Listed here are 9 films that contain silver with their maximum atomic spin moment, surface energy and work function, calculated at the PBEsol level using Quantum ESPRESSO.

| crystal | crystal structure | film | max. spin moment of an atom (μB) | surface energy (J/m²) | work function (eV) |
|---|---|---|---|---|---|
| Co2AgIr(110) | Pmmm | 8.5 Å | 1.9 | 1.904 | 5.1 |
| Co3Ag(100) | Pmmn | 4.1 Å | 1.9 | 1.783 | 4.9 |
| NiAg(11-20) | WC type | 8.1 Å | 0.5 | 1.335 | 4.4 |
| LaCoAgGe2(100) | I-4m2 | 6.3 Å | 0.3 | 1.331 | 3.8 |
| CoCuAg2(100) | Ama2 | 4.3 Å | 1.7 | 1.270 | 4.7 |
| CoAg(10-10) | NiAs type | 4.6 Å | 1.8 | 1.192 | 4.8 |
| CoAg2Sn2(11-20) | P-6m2 | 4.4 Å | 1.0 | 1.009 | 4.4 |
| CoAg2Sn(110) | F-43m | 6.7 Å | 1.2 | 0.991 | 4.6 |
| CrAgS2(11-20) | R3m | 3.5 Å | 2.5 | 0.534 | 4.9 |

As a tendency, the maximum atomic spin moment and the work function rise together: the crystals whose maximum atomic spin moment is larger are mostly those whose work function is larger. CrAgS2(11-20) does not fit this tendency: its maximum atomic spin moment is larger than that of Co2AgIr(110) (2.5 μB against 1.9 μB), yet its work function is smaller (4.9 eV against 5.1 eV). At 2.5 μB, the maximum atomic spin moment of CrAgS2(11-20) is the largest in the set. The smallest maximum atomic spin moment belongs to LaCoAgGe2(100), with 0.3 μB.